The following data cover 11 crystals that contain titanium. For each crystal they give the elastic constant C44 and minimum optical phonon frequency, calculated with MACE-MPA-0 in MACE.

```
crystal	structure	C44 (GPa)	min. optical phonon at Γ (cm⁻¹)
TiFe2C	Heusler	24	-44
TiVGe2	P4/mmm	20	47
Ti8Al2C3N3	P-3m1	133	61
TiTaN2	R-3m	158	84
TiV2Si2C5	R3m	73	98
Zr2Ti2SiGe	P4mm	57	99
TiNbCo6	P-6m2	59	101
MgTi4MnO8	F-43m	37	103
Ti2NiMo	P4/mmm	35	121
HfTi2N3	I4/mmm	118	134
Li2TiWO6	R3	53	142
```

Across the table, the minimum optical phonon frequency is highest for Li2TiWO6 and lowest for TiFe2C. The two values are 142 cm⁻¹ and -44 cm⁻¹. No systematic trend links the minimum optical phonon frequency to the elastic constant C44 in this set. The 3 crystals that contain carbon have a mean minimum optical phonon frequency of 38 cm⁻¹. The remaining crystals average 104 cm⁻¹. In the table, a negative phonon frequency denotes an imaginary frequency. Such a frequency shows that the structure is not stable in this form.